### Volume per atom and formation energy of crystals of three elements: calculated values

This table contains 6 crystals of three elements. For each, the volume per atom and formation energy were calculated with PBEsol in Quantum ESPRESSO.

\begin{tabular}{lrrr}
\hline
crystal & structure & volume per atom (Å³) & formation energy (eV/atom) \\
\hline
InBSb2 & R3m & 25.48 & 0.4428 \\
MgZnS2 & R-3m & 22.47 & -0.8554 \\
Ti2GaMo & P4/mmm & 15.32 & -0.4171 \\
VIrSi2 & Pmc2\_1 & 13.21 & -0.4261 \\
HfTiO4 & P2\_12\_12 & 11.15 & -3.3581 \\
Ti3CN2 & C2/c & 9.48 & -1.6486 \\
\hline
\end{tabular}

In the table, the formation energy of InBSb2 (0.4428 eV/atom) is the highest, and that of HfTiO4 (-3.3581 eV/atom) the lowest. In most cases, a higher formation energy goes with a larger volume per atom.

The tendency does not hold for Ti2GaMo compared with MgZnS2. Although the formation energy of Ti2GaMo is higher, at -0.4171 eV/atom against -0.8554 eV/atom, its volume per atom of 15.32 Å³ is smaller than the 22.47 Å³ of MgZnS2. Averaged over the 3 crystals that contain titanium, the formation energy is -1.8079 eV/atom. For the remaining crystals it is -0.2796 eV/atom.